The following table holds the Fermi velocity, density and lattice parameter a of 7 crystals of space group I4/mmm that contain silver. All values come from calculations with PBE in Quantum ESPRESSO.

| crystal | mean Fermi velocity (×10⁵ m/s) | density (g/cm³) | a (Å) |
|---|---|---|---|
| AgW2 | 5.5 | 16.0 | 2.69 |
| Ti2Ag | 3.3 | 6.5 | 2.94 |
| Ag | 13.9 | 10.0 | 3.39 |
| ScAg2 | 5.0 | 7.6 | 3.57 |
| Al3Ag | 13.4 | 4.6 | 4.08 |
| InAg3 | 11.6 | 9.6 | 4.23 |
| TiAg3 | 2.6 | 8.9 | 4.24 |

The Fermi velocity does not follow the density in any clear way across these crystals. The largest value of the Fermi velocity belongs to Ag (13.9 ×10⁵ m/s) and the smallest to TiAg3 (2.6 ×10⁵ m/s). The method PBE usually gives volumes slightly larger than measured, and so densities slightly too low.